Here we give the effective electron mass, density and effective hole mass for 7 crystals that contain gallium. These are calculated values, obtained with PBEsol in VASP 6.6.1.

```
crystal	electron mass (mₑ)	density (g/cm³)	hole mass (mₑ)
Sr2GaSbO6 (P4/mbm)	0.27	6.3	1.338
AlGa2In3N6 (P3m1)	0.08	6.2	0.247
AlGa4InN6 (P3m1)	0.17	5.9	0.579
Sc2Al2GaN5 (C2/m)	0.41	4.8	0.480
Al3Ga4As7 (R3m)	0.06	4.6	0.138
GaAlAs2 (P-4m2)	0.07	4.5	0.156
Al4GaSbAs4 (R3m)	0.34	4.1	0.189
```

Sorting the table by density shows the effective hole mass mostly increasing along with it. The trend has exceptions. Al3Ga4As7 has a higher density than Al4GaSbAs4 (4.6 g/cm³ against 4.1 g/cm³), yet its effective hole mass, 0.138 mₑ, is smaller than that of Al4GaSbAs4, 0.189 mₑ. For the other crystals the mean density is 5.8 g/cm³, whereas the 3 crystals that contain arsenic average 4.4 g/cm³.